For 7 crystals of four elements, we collect here the Debye temperature, formation energy and longitudinal speed of sound as obtained from MACE-MPA-0 calculations carried out in MACE 0.3.16.

```
crystal      structure  elastic Debye temperature (K)  formation energy (eV/atom)  longitudinal speed of sound (km/s)
HfTi2SiO8         C2/m                         687.33                      -3.157                                 8.1
Mg2TiGeO6           R3                         669.55                      -2.673                                 7.9
Ca6SiCO2         Fm-3m                         482.52                      -1.121                                 6.8
BaSr2Ti3O9        P3m1                         477.46                      -3.270                                 6.2
WMoGeC            P3m1                         365.68                       0.060                                 5.2
La8Se3S5O4          P1                         271.18                      -2.702                                 4.4
Zn3CdHg2Se6         Cm                         185.10                      -0.511                                 3.4
```

Each crystal holds the same place in the ranking by longitudinal speed of sound as in the ranking by Debye temperature. At one end of the range stands HfTi2SiO8, with a Debye temperature of 687.33 K, and at the other Zn3CdHg2Se6, with 185.10 K. The 3 crystals that contain titanium have a mean Debye temperature of 611.45 K, compared with 326.12 K for the rest.